## Formation energy, density and volume per atom: crystals of space group P3m1

Here are 9 crystals of space group P3m1. The formation energy, density and volume per atom in each row come from LDA calculations run in VASP.

| crystal | formation energy (eV/atom) | density (g/cm³) | volume per atom (Å³) |
|---|---|---|---|
| HfTiCN | -1.3862 | 9.92 | 10.6 |
| Ta3NbCo8 | -0.2953 | 12.86 | 11.9 |
| MoSiC2 | 0.1850 | 5.48 | 11.2 |
| Al3Ga3Sb5As | -0.1444 | 4.93 | 27.4 |
| SiGe3Sn2 | 0.0842 | 5.19 | 25.8 |
| CuAuSn2 | -0.1682 | 10.41 | 19.9 |
| Re2Se3S | -0.2185 | 9.79 | 18.1 |
| Zn3CdTe2S2 | -0.4936 | 5.42 | 24.0 |
| Al3Ga5As5P3 | -0.3986 | 4.37 | 21.3 |

The volume per atom ranges from 10.6 Å³ for HfTiCN up to 27.4 Å³ for Al3Ga3Sb5As. Crystals with a larger volume per atom mostly have a lower density. CuAuSn2 and MoSiC2 go against this. CuAuSn2 has the larger volume per atom, 19.9 Å³ to 11.2 Å³, while its density of 10.41 g/cm³ is higher than the 5.48 g/cm³ of MoSiC2. CuAuSn2 has the larger volume per atom, yet it is the denser of the two. The reason is mass: its atoms weigh 124.5 u on average, against 37.0 u for MoSiC2. Density is mean atomic mass over volume per atom, so the heavier atoms more than make up for the extra volume.